## The volume per atom and density of crystals that contain molybdenum

This table gives calculated volume per atom and density for 12 crystals that contain molybdenum. The method is SevenNet-l3i5+D3(BJ), and the program is SevenNet. The mean atomic mass is not a calculated result. It follows directly from the formula.

| crystal | structure | mean atomic mass (u) | volume per atom (Å³) | density (g/cm³) |
|---|---|---|---|---|
| Mo4Se3S5 | Pm | 65.1 | 18.373 | 5.882 |
| WMoS4 | P-6m2 | 68.0 | 17.474 | 6.463 |
| W3MoSe5S3 | P3m1 | 94.9 | 18.993 | 8.295 |
| WMoTeSe3 | P3m1 | 107.4 | 21.077 | 8.460 |
| V2Mo2O11 | R-3m | 31.3 | 14.443 | 3.601 |
| MoTe4Br | P-1 | 114.4 | 29.124 | 6.521 |
| MoS2 | P6_3/mmc | 53.4 | 17.443 | 5.080 |
| Mo3Se2S4 | P1 | 63.8 | 18.158 | 5.833 |
| WMo2S6 | Cm | 63.1 | 17.279 | 6.066 |
| MoSeS | Cm | 69.0 | 18.691 | 6.130 |
| MoSe2 | R3m | 84.6 | 19.877 | 7.070 |
| WMoSeS3 | P3m1 | 75.8 | 17.965 | 7.009 |

The volume per atom ranges from 14.443 Å³ for V2Mo2O11 to 29.124 Å³ for MoTe4Br. The volume per atom and the mean atomic mass tend to rise together: a larger volume per atom usually comes with a higher mean atomic mass. Compare Mo4Se3S5 with WMoSeS3: a larger volume per atom for Mo4Se3S5 (18.373 Å³ against 17.965 Å³) comes with a lower mean atomic mass (65.1 u against 75.8 u). Mo3Se2S4 and WMoS4 also break the trend. The volume per atom of Mo3Se2S4 is larger (18.158 Å³ vs. 17.474 Å³), but its mean atomic mass is lower (63.8 u vs. 68.0 u). Among the 8 crystals that contain sulfur, the mean volume per atom is 18.047 Å³. The other crystals give a mean of 21.130 Å³.